# Debye temperature, shear modulus, longitudinal speed of sound and formation energy of crystals that contain silicon: calculated values

This exercise uses calculated data for 10 crystals that contain silicon. The table gives Debye temperature, shear modulus, longitudinal speed of sound and formation energy, obtained with PET-OMat-S+D3(BJ) in UPET 0.3.1.

| crystal | structure | elastic Debye temperature (K) | shear modulus (GPa) | longitudinal speed of sound (km/s) | formation energy (eV/atom) |
|---|---|---|---|---|---|
| Si3N4 | I-43d | 1063.6 | 162.46 | 11.72 | −1.208 |
| Si7SnC8 | Cm | 956.9 | 163.81 | 10.37 | −0.121 |
| Si4GeSnN8 | Pm | 623.9 | 76.06 | 8.23 | −0.794 |
| WMoSi4 | P2 | 588.5 | 146.41 | 7.13 | −0.495 |
| Ti3Si3N8 | P-6 | 586.2 | 53.71 | 8.63 | −1.229 |
| Mg3SiSn2N6 | P31m | 543.2 | 66.98 | 6.94 | −0.643 |
| Y2Ni2SiTe | R3m | 359.7 | 54.84 | 5.18 | −0.832 |
| MgZnSi2As4 | I-4 | 341.7 | 34.84 | 5.27 | −0.190 |
| CdCu2SiTe4 | Aem2 | 204.8 | 20.13 | 3.70 | −0.078 |
| CdCu2SiTe4 | Ama2 | 202.2 | 19.59 | 3.69 | −0.071 |

The highest shear modulus in the table belongs to Si7SnC8, at 163.81 GPa. The lowest belongs to CdCu2SiTe4 (Ama2), at 19.59 GPa. Next we compare the shear modulus with the Debye temperature. Crystals with a higher shear modulus mostly have a higher Debye temperature as well. Si7SnC8 and Si3N4 run against this tendency. Although Si7SnC8 has the higher shear modulus (163.81 GPa, compared with 162.46 GPa for Si3N4), its Debye temperature of 956.9 K is lower than the 1063.6 K of Si3N4. The mean shear modulus depends on the group. It is 31.52 GPa for the 3 crystals that contain tellurium. It is 100.61 GPa for those that do not.